### Surface energy and mean nearest-neighbour distance for a set of films that contain carbon

For 18 films that contain carbon, the table shows the surface energy and mean nearest-neighbour distance. These were obtained from PET-OMAD-S calculations in UPET 0.3.1.

\begin{tabular}{lrrrr}
\hline
crystal & crystal structure & film & surface energy (J/m²) & mean nearest-neighbour distance (Å) \\
\hline
Si5C(11-20) & P3m1 & 5.4 Å & 1.0 & 2.100 \\
ZrTiC2(110) & P4/mmm & 11.4 Å & 1.7 & 2.187 \\
Si2C(001) & Fd-3m & 10.1 Å & 0.9 & 2.001 \\
WMoC(11-20) & P3m1 & 4.5 Å & 3.4 & 2.055 \\
Si2Ge2SnC(100) & I-4m2 & 7.3 Å & 0.6 & 2.226 \\
Si5SnC2(010) & Cm & 5.4 Å & 1.3 & 2.005 \\
WSiC2(11-20) & P3m1 & 6.2 Å & 2.1 & 1.879 \\
TiTaCN(11-20) & R3m & 6.1 Å & 3.3 & 2.048 \\
TiTaVC3(110) & I4mm & 6.5 Å & 1.7 & 2.065 \\
VMoC(100) & I-4m2 & 6.2 Å & 2.3 & 2.012 \\
W2C(010) & Pbcn & 9.1 Å & 3.4 & 2.079 \\
TaNbC(11-20) & P3m1 & 7.8 Å & 3.3 & 2.114 \\
Si4GeC(010) & Imm2 & 7.3 Å & 1.3 & 2.147 \\
Ti4C3N(11-20) & R-3m & 7.6 Å & 3.7 & 2.047 \\
Ta6SiC5(100) & C2/m & 4.9 Å & 3.7 & 2.164 \\
TiNb4AlC2(11-20) & P-6m2 & 4.6 Å & 2.6 & 2.249 \\
TiTa2VC4(010) & C2/m & 7.7 Å & 3.6 & 2.060 \\
TiWC2(10-10) & R-3m & 5.3 Å & 3.5 & 1.995 \\
\hline
\end{tabular}

Knowing the surface energy of a crystal here says little about its mean nearest-neighbour distance. Among the crystals, 7 contain silicon. Their mean surface energy is 1.6 J/m², against 3.0 J/m² for the rest.